Volume per atom and band gap of crystals of space group Cm

The table below lists the volume per atom and band gap of 16 crystals of space group Cm, all calculated with PBE in VASP.

\begin{tabular}{lrr}
\hline
crystal & volume per atom (Å³) & band gap (eV) \\
\hline
HfO2 & 17.10 & 4.6 \\
RbH2 & 21.20 & 3.1 \\
Zn9BeCd2S12 & 20.58 & 3.0 \\
Al3B2N5 & 12.41 & 2.8 \\
ZnBe2SO3 & 13.99 & 2.5 \\
TaCl3F & 27.59 & 1.6 \\
BaTe & 45.02 & 1.5 \\
Al3TlP4 & 22.49 & 0.8 \\
MgBeTe3 & 34.60 & 0.3 \\
Ga2SnSe & 25.54 & 0.0 \\
Sb & 35.14 & 0.0 \\
Sn2Te & 32.29 & 0.0 \\
CsLiCr2Te2S3 & 29.58 & 0.0 \\
Al4W5Mo7 & 15.67 & 0.0 \\
Al8N5 & 12.86 & 0.0 \\
AgB2 & 11.31 & 0.0 \\
\hline
\end{tabular}

Comparing the band gap with the volume per atom across the table reveals no consistent pattern.